Listed are 8 crystals that contain vanadium with their density and net spin moment per atom, as calculated with SCAN in VASP.

```
crystal     structure  density (g/cm³)  net moment per atom (μB)
CsVMo2O8        P-3m1            3.751                     0.167
TiVP2            Imm2            4.664                     0.207
NbV3O8           Cmmm            5.023                     0.333
NbVO4           P-4m2            5.774                     0.333
V2NiPtSi2         R3m            7.790                     0.334
VPt3       Cu3Au type           18.447                     0.377
VRh2Sn         I4/mmm           10.435                     0.441
Pr2V2O7         Fd-3m            6.214                     0.545
```

Of the crystals listed, VPt3 has the highest density (18.447 g/cm³) and CsVMo2O8 the lowest density (3.751 g/cm³). The net spin moment per atom broadly follows the density: crystals whose density is higher mostly have a larger net spin moment per atom. The tendency does not hold for VPt3 and Pr2V2O7: the density of VPt3 is higher (18.447 g/cm³ against 6.214 g/cm³), while its net spin moment per atom is smaller (0.377 μB against 0.545 μB). For the 4 crystals that contain oxygen, the mean density is 5.191 g/cm³, against 10.334 g/cm³ for the others.